The values in the following table, the density and volume per atom of 9 crystals of two elements, were obtained from PBE calculations in VASP. The mean atomic mass needs no calculation of the crystal, since it follows from the formula alone.

| crystal | structure | mean atomic mass (u) | density (g/cm³) | volume per atom (Å³) |
|---|---|---|---|---|
| Na16Cu | Amm2 | 25 | 1.2 | 35.6 |
| Mg3S2 | P4/mmm | 27 | 1.6 | 27.9 |
| CuGe | P4/mmm | 68 | 7.5 | 15.1 |
| PtB2 | P6/mmm | 72 | 12.2 | 9.8 |
| K3Os | P6_3/mmc | 77 | 3.6 | 35.9 |
| NiSb | CsCl type | 90 | 8.6 | 17.4 |
| In6O | P-31m | 101 | 6.7 | 25.1 |
| InPd2 | fluorite | 109 | 9.1 | 19.9 |
| BiN | rock salt | 111 | 10.9 | 17.0 |

The volume per atom and the density largely run against each other: a larger volume per atom usually comes with a lower density. One exception is InPd2, which has a larger volume per atom than CuGe (19.9 Å³ against 15.1 Å³) but a higher density (9.1 g/cm³ against 7.5 g/cm³). That InPd2 is denser than CuGe despite its larger volume per atom is explained by its heavier atoms. The mean atomic mass is 109 u for InPd2 and 68 u for CuGe, and because density equals the mean atomic mass over the volume per atom, the larger mass wins. The volume per atom ranges from 9.8 Å³ for PtB2 up to 35.9 Å³ for K3Os.